### Crystals of space group P4/mmm compared by density and volume per atom

The table lists density and volume per atom for 12 crystals of space group P4/mmm, calculated at the PBE level with the unnamed code. Mean atomic masses derive from the chemical formulas, not from the calculations.

```
crystal	density (g/cm³)	volume per atom (Å³)	mean atomic mass (u)
CaCuH2	3.87	11.34	26
LiTaH4	4.55	11.67	32
TaMo4	10.07	18.63	113
SnF	5.24	21.83	69
Zn2SbO4	4.55	16.49	45
ScHf4N	10.71	19.96	129
Sc3AlN4	4.17	10.85	27
Al3Ga3N2	3.39	19.48	40
BeSe4	4.66	23.15	65
PdWSi5	6.81	15.01	62
NaHfO	6.71	17.94	72
Li3Ta2O	6.26	17.62	66
```

Crystals with a higher mean atomic mass mostly have a larger volume per atom as well. Counter to this, the volume per atom of TaMo4 (18.63 Å³) is smaller than that of BeSe4 (23.15 Å³), although TaMo4 has the higher mean atomic mass (113 u against 65 u). BeSe4 has the largest volume per atom (23.15 Å³), Sc3AlN4 the smallest (10.85 Å³). Similar mean atomic mass (65 u for BeSe4, 66 u for Li3Ta2O) does not imply similar volume per atom here: 23.15 Å³ against 17.62 Å³.